Here we have 9 crystals of space group R-3m that contain nitrogen, and the table gives their elastic constant C13, static permittivity and effective hole mass as we calculate them with PBEsol in VASP.

```
crystal    C13 (GPa)  static relative permittivity  hole mass (mₑ)
KN3             16.3                          4.46            2.21
MgCN2           61.5                          8.28            1.17
SiGe5N8         83.2                         14.85            0.74
ScAl2GaN4       86.1                         32.86            0.69
Y2ScInN4        95.0                         52.07            0.54
YScAl2N4        96.8                         34.35            0.45
ZnSiN2         102.7                         42.07            0.67
HfSi5N8        119.6                         20.92            0.61
ZrSi5N8        120.2                         26.58            0.63
```

Static permittivity and effective hole mass tend to pull in opposite directions here: a higher static permittivity usually comes with a smaller effective hole mass. Take ScAl2GaN4 and HfSi5N8. The static permittivity of ScAl2GaN4 is higher, 32.86 against 20.92, but its effective hole mass, 0.69 mₑ, is larger than that of HfSi5N8, 0.61 mₑ.